### Films that contain oxygen: surface energy, band gap, mean nearest-neighbour distance and electron affinity

The table lists the surface energy, band gap, mean nearest-neighbour distance and electron affinity of 19 films that contain oxygen, calculated with r2SCAN in the unnamed code.

```
crystal	crystal structure	film	surface energy (J/m²)	band gap (eV)	mean nearest-neighbour distance (Å)	electron affinity (eV)
MgVO3(010)	Cmcm	5.1 Å	0.88	1.843	1.815	3.24
ZrO2(100)	Pca2_1	7.9 Å	1.41	4.054	2.023	3.54
TaAlO4(010)	Pbcn	11.3 Å	1.40	3.893	1.833	3.48
TiO2(100)	P2_1/c	4.7 Å	1.16	2.821	1.834	5.15
Cd2Ag3BiO6(010)	C2/m	5.1 Å	0.66	0.431	2.092	4.72
HfO2(001)	P2_1/c	7.9 Å	1.60	4.733	1.987	2.75
SnSiO4(010)	Cmmm	13.0 Å	1.40	2.253	1.842	5.31
WPbO4(001)	I4_1/a	6.0 Å	0.32	4.014	1.903	3.54
SiO2(110)	rutile	15.0 Å	1.43	4.779	1.734	3.46
KLaTiO4(100)	P4/nmm	7.6 Å	0.91	3.392	2.094	1.37
SrHfO3(001)	Pnma	8.6 Å	1.46	4.077	2.107	1.92
ZnGeO3(100)	Pnma	7.6 Å	1.22	2.060	1.859	4.84
Ca2SnO4(100)	Pbam	11.5 Å	1.74	2.232	2.128	3.56
ThHfSi2O8(100)	I-4m2	10.3 Å	0.87	4.737	1.726	2.55
InGaZnO4(11-20)	R3m	4.9 Å	1.35	1.556	1.931	4.38
SrW2O6(010)	C2/m	13.2 Å	1.01	1.711	1.933	4.51
ZnO(100)	P4_2/mnm	5.5 Å	0.70	1.821	1.861	3.61
AgIO4(001)	I4_1/a	5.8 Å	0.27	1.025	1.890	6.30
ScVO4(101)	I4_1/a	8.8 Å	0.94	3.028	1.773	3.72
```

Highest value of band gap: SiO2(110), 4.779 eV. Lowest value: Cd2Ag3BiO6(010), 0.431 eV. In most cases, a crystal whose electron affinity is larger has a smaller band gap. TiO2(100) and ZnO(100) run against this tendency. TiO2(100) has the larger electron affinity, 5.15 eV against 3.61 eV, but its band gap, 2.821 eV, is larger than the 1.821 eV of ZnO(100). WPbO4(001) and ZnO(100) have nearly the same electron affinity (3.54 eV and 3.61 eV) but clearly different values of band gap (4.014 eV and 1.821 eV).